Using r2SCAN in VASP, we obtained the density of states near the Fermi level and formation energy of 16 crystals of three elements. The table shows them.

```
crystal             DOS within 0.2 eV of the Fermi level (states/eV per atom)  formation energy (eV/atom)
Hg2SeS (R-3m)                                                            0.47                       -0.07
Cd4Te3S (Pm-3m)                                                          0.38                       -0.40
Nb2SiAs (P6_3/mmc)                                                       0.40                       -0.54
Pt2SeO (P4/mmm)                                                          0.57                        0.34
TaWC2 (P3m1)                                                             0.55                        0.22
WMoC2 (R-3m)                                                             0.55                        0.18
NbMoC (P4/nmm)                                                           0.50                       -0.48
NbWO4 (Cmmm)                                                             0.47                       -2.38
TiAl2Ru3 (P4/mmm)                                                        0.62                       -0.80
Ta2MoN3 (P-6m2)                                                          0.38                       -1.01
HfNbN2 (P-6m2)                                                           0.33                       -1.62
CoAu3Sn4 (P2/m)                                                          0.40                       -0.08
WGeC2 (R3m)                                                              0.33                        0.57
Y3PbC (Pm-3m)                                                            0.45                       -0.77
GaBP2 (P-3m1)                                                            0.28                        0.27
Ga2Au2C3 (R3m)                                                           0.38                        1.06
```

The density of states near the Fermi level is highest for TiAl2Ru3, at 0.62 states/eV per atom, and lowest for GaBP2, at 0.28 states/eV per atom. Density of states near the Fermi level and formation energy vary without a clear pattern across the table.